The mean nearest-neighbour distance, work function, density of states near the Fermi level and surface energy of films that contain zirconium

Below are the mean nearest-neighbour distance, work function, density of states near the Fermi level and surface energy of 9 films that contain zirconium. All values come from calculations with r2SCAN in VASP.

```
crystal           crystal structure    film  mean nearest-neighbour distance (Å)  work function (eV)  DOS within 0.2 eV of the Fermi level (states/eV per atom)  surface energy (J/m²)
ZrCuSiAs(100)                P4/nmm   3.6 Å                                 2.47                4.75                                                      0.403                    1.5
ZrTi2CN2(110)                  I4mm   4.4 Å                                 2.08                2.61                                                      0.463                    1.6
ZrC(001)                  rock salt   9.3 Å                                 2.30                3.88                                                      0.141                    1.7
ZrAl3(100)                   I4/mmm   4.0 Å                                 2.70                3.91                                                      0.547                    1.8
ZrMo2N3(010)                 Cmc2_1  15.0 Å                                 2.15                3.94                                                      0.429                    1.9
ZrTiN(100)                   Pmn2_1   7.9 Å                                 2.06                3.03                                                      0.820                    2.4
ZrOs2(10-10)               P6_3/mmc   9.0 Å                                 2.63                3.98                                                      1.063                    2.9
Zr2Ti2C3N(11-20)               R-3m   7.9 Å                                 2.14                3.48                                                      0.270                    3.1
ZrNbC2(11-20)                  R-3m   8.0 Å                                 2.17                3.42                                                      0.268                    3.2
```

Sorting the crystals by work function leaves the surface energy without any clear order, so the two appear unrelated in this set. No crystal in the table has a surface energy above that of ZrNbC2(11-20), which is 3.2 J/m², and none has one below that of ZrCuSiAs(100), which is 1.5 J/m².